## Calculated band gaps for crystals that contain oxygen

Using VASP 6.6.1 with AM05, the band gaps were calculated for 6 crystals that contain oxygen. The table below shows what came out. The atomic positions and cell shapes come from an earlier relaxation with PBEsol. Unlike the other columns, the mean atomic mass needs no calculation of this kind. We can work it out from the formula alone.

| crystal | structure | mean atomic mass (u) | band gap (eV) |
|---|---|---|---|
| BaSrTi2O6 | Imm2 | 42 | 1.999 |
| HfWO5 | I4mm | 63 | 1.504 |
| LaTaSiGeO8 | I-4m2 | 46 | 3.107 |
| ScInSi2O7 | C2 | 30 | 3.689 |
| SiO2 | P3_221 | 20 | 5.904 |
| SrSc2TiO6 | R32 | 32 | 2.296 |

In this table, a larger band gap mostly comes with a lower mean atomic mass. We should read this as a tendency, since not every pair of crystals follows it. One exception is given by LaTaSiGeO8 and BaSrTi2O6, with values of band gap of 3.107 eV and 1.999 eV and values of mean atomic mass of 46 u and 42 u. Here the crystal with the larger band gap, LaTaSiGeO8, has the higher mean atomic mass. The crystal with the largest band gap is SiO2 (5.904 eV), and the one with the smallest band gap is HfWO5 (1.504 eV). It helps to compare groups. Among the 3 crystals that contain silicon, the band gap averages 4.233 eV, whereas the remaining crystals average 1.933 eV.

It is good to know that AM05 tends to give band gaps smaller than those found by measurement.